# Computed defect formation energy and maximum shift of a host atom, point defects in crystals that contain silicon

The table lists the defect formation energy and maximum shift of a host atom of 7 point defects in crystals that contain silicon, calculated with MACE-MPA-0 in MACE 0.3.16.

```
crystal    crystal structure                                                defect  defect formation energy (eV)  max. shift of a host atom (Å)
Co2NiSi6              I4/mmm                   Si-on-Co antisite, cell of 45 atoms                          3.07                          0.138
Co3NiSi8              I4/mmm            Co vacancy (site 1 of 2), cell of 23 atoms                          2.82                          0.092
Mg2SiSnN4                I-4                     Mg interstitial, cell of 33 atoms                          2.57                          0.415
SiGe                      Cm                     Cu interstitial, cell of 31 atoms                          1.29                          0.116
Mn3Si                  Fm-3m  Mn vacancy (next to 4 Mn and 4 Si), cell of 31 atoms                          1.18                          0.245
Si15Ge                    Cm                     Ge interstitial, cell of 49 atoms                          0.17                          0.079
Si5Ge                     Cm                      O interstitial, cell of 37 atoms                         −3.32                          0.332
```

No clear relation between the defect formation energy and the maximum shift of a host atom is apparent in these data. All defects are neutral, and defect energies refer to atoms exchanged with the pure elements.